Calculated defect formation energy, maximum shift of a host atom and outward shift of the neighbours of point defects in crystals that contain aluminium

The table lists the defect formation energy, maximum shift of a host atom and outward shift of the neighbours of 6 point defects in crystals that contain aluminium, which we calculate with PET-OMat-S in UPET.

| crystal | crystal structure | defect | defect formation energy (eV) | max. shift of a host atom (Å) | mean outward shift of neighbours (Å) |
|---|---|---|---|---|---|
| Nb2Al | P6_3/mmc | Al-on-Nb antisite (11-fold site), cell of 36 atoms | 0.67 | 0.0 | -0.03 |
| Al3SbAs2 | I-4m2 | Al-on-Sb antisite, cell of 30 atoms | 2.18 | 0.2 | -0.07 |
| ScAlGa2N4 | P-42m | Al-on-Sc antisite, cell of 32 atoms | -0.03 | 0.1 | -0.15 |
| TiAl3 | Cmmm | Ti vacancy, cell of 35 atoms | 1.79 | 0.2 | -0.02 |
| Al6P5N | P31m | P vacancy (site 1 of 2), cell of 35 atoms | 3.23 | 0.5 | -0.07 |
| Al2AsP | R3m | P-on-As antisite, cell of 64 atoms | -0.32 | 0.1 | -0.07 |

The table shows a tendency for the maximum shift of a host atom to increase with the defect formation energy. A comparison of the Al-on-Nb antisite in Nb2Al and the P-on-As antisite in Al2AsP runs against this tendency. The Al-on-Nb antisite in Nb2Al has the higher defect formation energy of the two (0.67 eV against -0.32 eV), while its maximum shift of a host atom (0.0 Å) is smaller than that of the P-on-As antisite in Al2AsP (0.1 Å). The P vacancy in Al6P5N gives the largest maximum shift of a host atom, 0.5 Å. At the other end, the Al-on-Nb antisite in Nb2Al gives 0.0 Å.